For 13 films with (100) faces, the electron affinity and minimum direct gap were calculated with PBEsol, using VASP, and are given in the following table.

| crystal | crystal structure | film | electron affinity (eV) | minimum direct gap (eV) |
|---|---|---|---|---|
| BaSrO4(100) | Pmn2_1 | 10.1 Å | 1.0 | 2.55 |
| SrCa2F6(100) | I4/mmm | 3.9 Å | 1.2 | 6.01 |
| RbNaLi2O2(100) | Pmn2_1 | 3.4 Å | 1.3 | 1.64 |
| KLaHf2O6(100) | I-42m | 5.7 Å | 1.6 | 3.89 |
| SiGe(100) | Pmma | 9.8 Å, H-capped | 3.5 | 1.03 |
| GaAlN2(100) | Pca2_1 | 10.9 Å | 3.6 | 2.27 |
| LiGaSeS(100) | Pmn2_1 | 3.9 Å | 3.6 | 2.55 |
| Al5As4P(100) | I-4m2 | 4.0 Å | 3.8 | 2.01 |
| Zn2HgTe2Se(100) | Imm2 | 6.4 Å | 4.0 | 1.23 |
| Al2InSb3(100) | Imm2 | 8.9 Å | 4.1 | 0.87 |
| MgZnHg3Te5(100) | Imm2 | 9.1 Å | 4.1 | 0.99 |
| Si2Ge2SnC(100) | Imm2 | 3.8 Å | 4.2 | 1.16 |
| Zn2GaPN4(100) | I-4 | 4.5 Å | 4.8 | 1.15 |

The electron affinity ranges from 1.0 eV for BaSrO4(100) to 4.8 eV for Zn2GaPN4(100). The electron affinity and the minimum direct gap tend to move in opposite directions across the table. A counterexample is provided by LiGaSeS(100) and RbNaLi2O2(100). The electron affinity is 3.6 eV for LiGaSeS(100) and 1.3 eV for RbNaLi2O2(100), so that of LiGaSeS(100) is larger. The minimum direct gap is 2.55 eV for LiGaSeS(100) and 1.64 eV for RbNaLi2O2(100), so that of LiGaSeS(100) is larger. A mean electron affinity of 1.3 eV is found for the 3 crystals that contain oxygen, and one of 3.7 eV for the rest.